Films that contain molybdenum: surface energy and mean nearest-neighbour distance

This section reports calculated values of the surface energy and mean nearest-neighbour distance for 7 films that contain molybdenum. All calculations were carried out in the unnamed code at the r2SCAN+SOC level.

```
crystal,crystal structure,film,surface energy (J/m²),mean nearest-neighbour distance (Å)
TaMoN(110),P4/nmm,4.3 Å,2.4,2.16
Ta3WMo2(101),P4/mmm,9.1 Å,3.4,2.69
MoP(11-20),WC type,8.1 Å,2.6,2.41
TiMo8(110),I4/mmm,13.3 Å,3.0,2.68
W3Mo(010),Cmmm,6.7 Å,3.5,2.68
TiMo(010),Cmmm,7.0 Å,2.4,2.66
V6Mo(11-20),R-3,11.1 Å,3.1,2.48
```

In general, the surface energy is higher where the mean nearest-neighbour distance is larger. Against this tendency, TiMo(010) has a larger mean nearest-neighbour distance than MoP(11-20) (2.66 Å and 2.41 Å) but a lower surface energy (2.4 J/m² and 2.6 J/m²). Although the mean nearest-neighbour distance of W3Mo(010) (2.68 Å) is close to that of TiMo(010) (2.66 Å), the two differ clearly in surface energy, with 3.5 J/m² against 2.4 J/m².